## A table of mean nearest-neighbour distance and shear modulus for crystals that contain lead

The mean nearest-neighbour distance and shear modulus of 10 crystals that contain lead were calculated with MACE-MPA-0 in MACE, and the results are collected in the following table. The mean atomic mass is simply obtained from the formula of each crystal, not from the calculations.

```
crystal                 mean atomic mass (u)  mean nearest-neighbour distance (Å)  shear modulus (GPa)
Si4SnPbC4 (Imm2)                       48.63                                 2.04                   47
Ta2AlRuPb4O12 (I4/mmm)                 75.54                                 2.11                   74
HfRuPb2O6 (Fm-3m)                      79.00                                 2.19                   63
GePb4C3 (P-43m)                       117.18                                 2.40                   26
Si4Ge5Pb (R3m)                         68.27                                 2.45                   31
Si2Ge3Pb (C222)                        80.21                                 2.48                   23
Ge2SnPb (P-4m2)                       117.79                                 2.69                   15
BaCa2PbO (P4/mmm)                      88.14                                 2.76                   28
SnPbTeS (Pm)                          121.39                                 2.87                   11
Zn3PbTe4 (Pm-3m)                      114.22                                 3.02                   20
```

Broadly speaking, the crystals with a higher shear modulus are those with a lower mean atomic mass, though the link is a tendency rather than a rule. A case that runs against it is Ta2AlRuPb4O12, whose shear modulus of 74 GPa exceeds the 47 GPa of Si4SnPbC4, while its mean atomic mass of 75.54 u is higher than the value for Si4SnPbC4, 48.63 u. For the 3 crystals that contain oxygen, the shear modulus averages 55 GPa, whereas the remaining crystals have a mean of 25 GPa.